# Calculated values: maximum shift of a host atom, outward shift of the neighbours and defect formation energy of point defects in crystals that contain scandium

We calculated the maximum shift of a host atom, outward shift of the neighbours and defect formation energy of 9 point defects in crystals that contain scandium with MACE-MPA-0+D3(BJ) in MACE 0.3.16. The table collects the results.

| crystal | crystal structure | defect | max. shift of a host atom (Å) | mean outward shift of neighbours (Å) | defect formation energy (eV) |
|---|---|---|---|---|---|
| NaScO2 | R-3m | O vacancy, cell of 27 atoms | 0.102 | 0.10 | 7.79 |
| Ba2ScTaO6 | P4/mmm | Ba vacancy, cell of 29 atoms | 0.131 | 0.07 | 8.01 |
| Sc2AlGaO6 | R3 | Al-on-Sc antisite (site 2 of 2), cell of 40 atoms | 0.154 | -0.12 | 1.58 |
| Sc3AlInN5 | Cm | Sc vacancy (site 3 of 3), cell of 29 atoms | 0.158 | 0.13 | 7.62 |
| ScAl6GaN8 | C2/m | Al vacancy (site 2 of 3), cell of 47 atoms | 0.165 | 0.14 | 5.88 |
| ScCl3 | R-3 | Sc vacancy, +1.5% biaxial strain in the (0001) plane, cell of 31 atoms | 0.221 | 0.04 | 0.60 |
| Sc2BiClO4 | P4/mmm | Bi vacancy, cell of 31 atoms | 0.224 | 0.22 | 4.78 |
| Sc2Te3 | R-3m | Te vacancy (3-fold site), cell of 34 atoms | 0.242 | 0.24 | 2.60 |
| ScAl2GaO6 | Cm | Al vacancy (site 1 of 2), cell of 29 atoms | 0.353 | 0.15 | 12.90 |

Among these crystals, the Al vacancy in ScAl2GaO6 has the highest defect formation energy, at 12.90 eV, and the Sc vacancy in ScCl3 the lowest defect formation energy, at 0.60 eV. Across the table, the defect formation energy gives no clear indication of the outward shift of the neighbours. Only neutral defects are treated, and atoms are exchanged with the pure elements.